**Computed band gap and lattice parameter a of crystals with the half-Heusler structure**

The table below lists the band gap and lattice parameter a of 10 crystals with the half-Heusler structure. I calculated all values with LDA in VASP.

| crystal | band gap (eV) | a (Å) |
|---|---|---|
| CeTeO | 0.8 | 6.57 |
| ZnInGe | 0.0 | 6.35 |
| HfRhSb | 1.2 | 6.19 |
| CeSeO | 1.0 | 6.18 |
| TiPtSn | 0.8 | 6.12 |
| HfPtSi | 1.4 | 6.01 |
| CeSO | 1.2 | 5.97 |
| HfRhP | 1.1 | 5.86 |
| AlCuAg | 0.0 | 5.77 |
| NiSiAs | 0.0 | 5.59 |

For CeSO 1.2 eV, CeSeO 1.0 eV, CeTeO 0.8 eV, where one element is replaced by the next heavier member of its group, the band gap goes down every time. The lattice parameter a and the band gap do not appear to be related in any clear way here. Averaged over the 3 crystals that contain hafnium, the band gap is 1.2 eV, compared with 0.5 eV for the remaining crystals.